# Change in volume per atom and substitution energy for a set of point defects in crystals that contain tellurium

Consider 7 point defects in crystals that contain tellurium. For each of them, change in volume per atom and substitution energy were calculated with PBEsol, using the unnamed plane-wave code, and the results are collected in the table.

| crystal | crystal structure | defect | change in volume (%) | substitution energy (eV) |
|---|---|---|---|---|
| Pb5TeSeS3 | R3m | Al-doped, cell of 40 atoms | −1.42 | 0.0 |
| Cd5Te2SeS2 | R3m | Cl-doped, cell of 30 atoms | 2.13 | 0.3 |
| Hg4TeSe3 | P3m1 | Ag-doped, cell of 32 atoms | −1.15 | 0.4 |
| Mg4TeS3 | Pm | Br-doped, cell of 32 atoms | −0.55 | 0.4 |
| Zn3Cd3TeSe5 | P3m1 | Cl-doped, cell of 36 atoms | 1.84 | 0.8 |
| PbTe | rock salt | V-doped, cell of 32 atoms | −1.86 | 1.5 |
| MgTe | wurtzite | Mo-doped, cell of 48 atoms | −0.36 | 4.8 |

For this set, knowing change in volume per atom tells us little about substitution energy. At the top of the range stands Cl-doped Cd5Te2SeS2, with a change in volume per atom of 2.13 %. At the bottom stands V-doped PbTe, with −1.86 %. The defects are neutral, and their energies are for atoms exchanged with the pure elements.